# Mean nearest-neighbour distance and surface energy computed for films with (010) faces that contain tungsten

The mean nearest-neighbour distance and surface energy given here for 13 films with (010) faces that contain tungsten are results of EAM calculations carried out with LAMMPS 22 Jul 2025.

```
crystal       crystal structure    film  mean nearest-neighbour distance (Å)  surface energy (J/m²)
ReW3(010)                  Immm   4.4 Å                               2.6457                   2.29
TaAgW3(010)                  Cm   4.6 Å                               2.7064                   1.84
WMo2(010)                  Fmmm   9.0 Å                               2.7105                   2.31
TaW6(010)                  Fmmm   4.5 Å                               2.7114                   2.46
Ta2W3Mo(010)               Cmm2   4.5 Å                               2.7141                   2.28
W3Mo(010)                  Cmmm   6.7 Å                               2.7168                   2.47
TaW2Mo2(010)               Fmm2   6.8 Å                               2.7290                   2.29
Ag2W3(010)                 Fmmm   4.4 Å                               2.7299                   1.76
W2Mo(010)                  Cmmm  14.3 Å                               2.7339                   2.68
TaW3(010)                  Cmmm   9.0 Å                               2.7378                   2.40
TaW2(010)                  Fmmm  11.5 Å                               2.7439                   2.35
TiW(010)                   Cmmm   9.1 Å                               2.7533                   1.93
TaW(010)                   Cmmm  11.5 Å                               2.7628                   2.26
```

The mean nearest-neighbour distance and the surface energy do not appear to be related in any clear way here.